### Crystals that contain antimony: formation energy and volume per atom

The numbers below are calculated, not measured. They give formation energy and volume per atom for 7 crystals that contain antimony, from PBEsol runs in VASP 6.6.1. The mean atomic mass is not a result of the runs. It comes from the formula.

```
crystal      structure  formation energy (eV/atom)  volume per atom (Å³)  mean atomic mass (u)
In6Sb5N             Pm                        0.07                 30.63                 109.3
Al5GaSb6          P31m                       -0.10                 29.20                  77.9
Ga2In2Sb3P        Amm2                       -0.09                 29.16                  95.7
Ga6InSb5As2        R3m                       -0.13                 27.72                  92.3
La2Al2InSb        Imm2                       -0.58                 26.15                  94.7
Ga6Sb2AsP3        P3m1                       -0.23                 23.23                  69.1
Al2B2Sb3P         Fmm2                        0.20                 21.09                  59.0
```

In6Sb5N has the largest volume per atom, at 30.63 Å³. Al2B2Sb3P has the smallest, at 21.09 Å³. There is a rough trend. A larger volume per atom mostly comes with a higher mean atomic mass. It doesn't hold for every pair. Al5GaSb6 has a volume per atom of 29.20 Å³ and La2Al2InSb one of 26.15 Å³. Still, the mean atomic mass of Al5GaSb6 (77.9 u) is lower than that of La2Al2InSb (94.7 u). I split the table. The 3 crystals that contain phosphorus average 24.49 Å³ in volume per atom. The remaining ones average 28.42 Å³.